The mean nearest-neighbour distance and minimum optical phonon frequency of 14 crystals of four elements were computed at the PBEsol level with the unnamed code. The table below collects the results.

```
crystal	structure	mean nearest-neighbour distance (Å)	min. optical phonon at Γ (cm⁻¹)
HfTiPb2O6	P2_1/c	2.108	-192.46
AlGa2InAs4	Amm2	2.474	44.70
ZrNbGe2O6	Pmm2	1.987	-158.81
GaInCu2S4	I-4	2.302	75.96
Ti2SnPbO6	P4/mmm	2.113	-176.04
Sr2Au2AsP	P-6m2	2.774	55.98
ZnAlGaO4	R3m	1.924	103.62
ZrV3CN3	Amm2	2.023	-58.20
Ga2Cu2Se3S	C2	2.317	65.15
ZrNbPb2O6	P4/mmm	2.198	-84.41
NaAuRe2O8	I-4	1.860	41.91
MgZn4CdO6	Cm	1.981	54.45
Al2Ga4SbP5	Pm	2.376	48.82
In2Cu2SeS3	C2	2.345	66.47
```

In these results, minimum optical phonon frequency and mean nearest-neighbour distance did not appear to be related in any clear way. The calculated minimum optical phonon frequency was highest for ZnAlGaO4 (103.62 cm⁻¹) and lowest for HfTiPb2O6 (−192.46 cm⁻¹). Of the entries, 3 contain lead. Their mean minimum optical phonon frequency was −150.97 cm⁻¹, compared with 30.91 cm⁻¹ for the others. The table gave phonon frequencies as computed, with imaginary frequencies written as negative values. Any negative entry therefore meant that the structure, as set up, was not stable.